Computed distance to the site's neighbours, gap between filled and empty levels and maximum atomic spin moment of point defects in crystals that contain oxygen

The table lists 21 point defects in crystals that contain oxygen with their distance to the site's neighbours, gap between filled and empty levels and maximum atomic spin moment. All values were calculated with r2SCAN in the unnamed plane-wave code.

```
crystal    crystal structure                                                              defect  mean distance to neighbours (Å)  gap between filled and empty levels (eV)  max. spin moment of an atom (μB)
Ba3Nb2O8                R-3m                                          Sn-doped, cell of 26 atoms                           1.9503                                      0.00                               0.3
Sc2AlGaO6                 R3                                          Zn-doped, cell of 40 atoms                           2.0751                                      0.00                               0.1
LuScAl2O6              P-3m1                                           N-doped, cell of 30 atoms                           1.8690                                      0.00                               0.5
Y2CN2O2             P6_3/mmc                                           B-doped, cell of 42 atoms                           1.3292                                      0.00                               0.2
ScInCu2O4              P-3m1  Zn-doped, −1% biaxial strain in the (0001) plane, cell of 32 atoms                           2.1284                                      0.00                               0.1
LiNbO3                   R-3                                          Sn-doped, cell of 40 atoms                           2.0705                                      0.00                               0.2
BiVO4               I4_1/amd                                           W-doped, cell of 36 atoms                           1.7703                                      0.00                               0.3
WO3                     Pmmn   Ta-doped, −1% biaxial strain in the (100) plane, cell of 32 atoms                           1.9622                                      0.00                               0.1
MgAl2O4                 Imma                                          Zn-doped, cell of 28 atoms                           2.0440                                      0.00                               0.1
Mg2SiO4                P-3m1                                                            12.5% In                           2.0293                                      0.05                               0.3
TiO2                    Pbcn                                          Cl-doped, cell of 24 atoms                           2.3634                                      0.15                               0.3
LaCuO2                  R-3m                                                            12.5% Cd                           2.1307                                      0.29                               0.1
SrTiO3      cubic perovskite                                          In-doped, cell of 40 atoms                           2.7684                                      0.34                               0.5
PbTiO3                  P4mm                                          Si-doped, cell of 30 atoms                           2.4222                                      0.50                               0.5
SrBiClO2                Cmcm                                                              25% Se                           3.6324                                      0.61                               0.4
NiO                     R-3m                                          Si-doped, cell of 64 atoms                           2.1501                                      0.74                               1.6
ZrO2                  P2_1/c                                                            6.25% Ru                           2.1489                                      0.74                               1.3
Li2GeO3               Cmc2_1                                           F-doped, cell of 36 atoms                           1.9791                                      1.08                               0.1
GeNi2O4               spinel                                           H-doped, cell of 28 atoms                           1.5752                                      1.09                               1.7
Ta2O5                   Cmmm  N-doped, +1.5% biaxial strain in the (001) plane, cell of 28 atoms                           1.9938                                      1.92                               0.6
BaGeB2O6                 R-3                                           N-doped, cell of 40 atoms                           1.4264                                      2.18                               0.5
```

The gap between filled and empty levels varies without a clear pattern when the crystals are compared by distance to the site's neighbours. The largest distance to the site's neighbours in the table belongs to SrBiClO2 with 25% Se, at 3.6324 Å. The smallest belongs to B-doped Y2CN2O2, at 1.3292 Å.